MACE-MPA-0 calculations in MACE give the minimum optical phonon frequency, maximum zone-centre phonon frequency without LO shift and mean nearest-neighbour distance of the 10 crystals of three elements listed here.

```
crystal,min. optical phonon at Γ (cm⁻¹),"max. phonon at Γ, no LO shift (cm⁻¹)",mean nearest-neighbour distance (Å)
TiCoBi (half-Heusler),210,239.44,2.607
FeRu2Si (Heusler),203,293.19,2.563
CdPtPb (half-Heusler),92,98.08,2.872
Al3InN4 (I4/mmm),91,670.58,2.065
Co5Cu2Ag (Pm),78,260.19,2.484
Hf2V2N3 (R3m),76,513.12,2.125
Sc2Al3Pd3 (P-4m2),63,323.67,2.810
TiNbSe4 (Pmn2_1),60,252.23,2.551
MgHgS2 (P3m1),49,301.13,2.506
Pb2TeS5 (C2/c),-247,256.01,2.574
```

A larger mean nearest-neighbour distance tends to go with a lower maximum zone-centre phonon frequency without LO shift. Exceptions exist. For Sc2Al3Pd3, the mean nearest-neighbour distance is 2.810 Å and the maximum zone-centre phonon frequency without LO shift 323.67 cm⁻¹, for TiNbSe4 they are 2.551 Å and 252.23 cm⁻¹, so the mean nearest-neighbour distance of Sc2Al3Pd3 is larger while its maximum zone-centre phonon frequency without LO shift is higher. CdPtPb has the largest mean nearest-neighbour distance, 2.872 Å, and Al3InN4 the smallest, 2.065 Å. A phonon frequency given here as negative is imaginary. The structure in question is therefore not stable in this form.